## Worked example: mean nearest-neighbour distance and density of states near the Fermi level of crystals of three elements

For this exercise, 16 crystals of three elements were calculated with PBEsol in VASP, and the table gives their mean nearest-neighbour distance and density of states near the Fermi level.

```
crystal,mean nearest-neighbour distance (Å),DOS within 0.2 eV of the Fermi level (states/eV per atom)
Si2Ge5Sn (P3m1),2.4474,0.096
InAuPd (half-Heusler),2.7055,0.437
SnPbAs2 (R3m),2.7282,0.479
SrLaCd4 (F-43m),3.1704,0.551
LaCu3Pt2 (P6/mmm),2.6565,0.273
SrSnSe3 (P6_3/mmc),2.8582,0.456
Al2CoNi (Pmn2_1),2.4250,0.648
TiTaN (P4/nmm),2.0868,0.473
Nb2VN3 (P-3m1),2.1264,0.601
Ti2GeO (Cmmm),2.1518,0.360
Sc3Se3N (P-62m),2.3140,0.070
ZnAlPt (half-Heusler),2.5468,0.393
Nb4As2O (P-6m2),2.3009,0.355
InNiAg (P6_3/mmc),2.6492,0.500
Cd3TeSe2 (I4/mmm),2.7938,0.254
NaCu4S3 (P4/mmm),2.4049,0.395
```

Looking down the density of states near the Fermi level column, the largest value belongs to Al2CoNi (0.648 states/eV per atom) and the smallest to Sc3Se3N (0.070 states/eV per atom). Knowing the mean nearest-neighbour distance of a crystal here tells us little about its density of states near the Fermi level. The 3 crystals that contain selenium have a mean density of states near the Fermi level of 0.260 states/eV per atom. The others have a mean of 0.428 states/eV per atom.